For 10 crystals that contain titanium, the density of states near the Fermi level, formation energy and volume per atom given below were calculated with r2SCAN+rVV10 in VASP.

| crystal | structure | DOS within 0.2 eV of the Fermi level (states/eV per atom) | formation energy (eV/atom) | volume per atom (Å³) |
|---|---|---|---|---|
| TiCoSi | half-Heusler | 1.79 | −0.55 | 14.1 |
| TiCu4Ru | F-43m | 0.98 | −0.04 | 12.4 |
| Ti3VSi4 | Pmmm | 0.58 | −0.49 | 13.9 |
| TiVGe | P4/nmm | 0.53 | −0.64 | 14.9 |
| TiTe2 | P6_3mc | 0.43 | −0.83 | 28.0 |
| TiMo2Se4S2 | P-3m1 | 0.38 | −0.86 | 20.0 |
| TiV2S6 | P-31m | 0.35 | −1.25 | 18.1 |
| TiMoN2 | P-3m1 | 0.32 | −1.21 | 9.8 |
| HfTiC2 | P4/mmm | 0.13 | −1.06 | 11.4 |
| HfTiC2 | P3m1 | 0.09 | −0.79 | 13.4 |

Ordered by formation energy, the crystals fall roughly into the same order of density of states near the Fermi level. Compared with TiV2S6, HfTiC2 (P3m1) has a higher formation energy (−0.79 eV/atom against −1.25 eV/atom) but a lower density of states near the Fermi level (0.09 states/eV per atom against 0.35 states/eV per atom), contrary to the trend. At the top of the formation energy scale stands TiCu4Ru with −0.04 eV/atom, at the bottom TiV2S6 with −1.25 eV/atom.